Computed volume per atom, density and formation energy of crystals that contain cobalt

optB88-vdW calculations with VASP were performed for 16 crystals that contain cobalt, and the resulting volume per atom, density and formation energy are given in the table. The values of the mean atomic mass are derived from the composition alone and are not results of the calculations.

```
crystal,structure,volume per atom (Å³),density (g/cm³),mean atomic mass (u),formation energy (eV/atom)
HfTa2NbGa2Co6,P3m1,13.391,11.6,93.9,-0.32
KMg9Co2,P6/mmm,23.582,2.2,31.3,0.07
CoW4P,P4/mcc,14.155,16.1,137.5,-0.07
CoPd2PtGe4,Pm,15.968,9.8,94.7,-0.37
MnAlCoSi,F-43m,11.200,6.3,42.2,-0.40
Nb4CoP,P4/mcc,15.878,8.0,76.9,-0.42
Co2NiSi6,Immm,13.025,4.9,38.3,-0.36
CoGe2,fluorite,15.242,7.4,68.1,-0.11
HfTa2NbCo6Ge2,P3m1,13.330,11.8,94.3,-0.36
CoNiSe3,R-3,17.336,6.8,70.9,-0.29
LaCo2B2,I4/mmm,13.248,7.0,55.7,-0.52
KIn9Co2,P6/mmm,24.107,6.8,99.2,-0.08
Al4CoNi2Ir,Pmmm,12.408,8.0,59.6,-0.72
In3CoNi2,Cmmm,17.476,8.2,86.8,-0.10
KAl9Co2,P6/mmm,17.705,3.1,33.3,-0.37
Ti2Co3Ir3,R-3m,13.219,13.3,106.1,-0.50
```

The upper end of the density range is occupied by CoW4P (16.1 g/cm³) and the lower end by KMg9Co2 (2.2 g/cm³). A higher mean atomic mass is generally accompanied by a higher density, although the trend is not strict. This tendency is not followed by KIn9Co2 and Nb4CoP. Although the mean atomic mass of KIn9Co2 is higher (99.2 u against 76.9 u), its density of 6.8 g/cm³ is lower than the 8.0 g/cm³ of Nb4CoP. The volume per atom of KIn9Co2, 24.107 Å³, exceeds that of Nb4CoP, 15.878 Å³, and this is why KIn9Co2 is the less dense crystal even though its atoms are heavier. Another deviation is observed for CoNiSe3 relative to Al4CoNi2Ir. The mean atomic mass of CoNiSe3 is higher, at 70.9 u compared with 59.6 u, whereas its density is lower, at 6.8 g/cm³ compared with 8.0 g/cm³. More room per atom (17.336 Å³ against 12.408 Å³) explains why CoNiSe3 is less dense than Al4CoNi2Ir, in spite of the heavier atoms of CoNiSe3. A mean density of 4.0 g/cm³ is found for the 3 crystals that contain potassium, and of 9.2 g/cm³ for the others.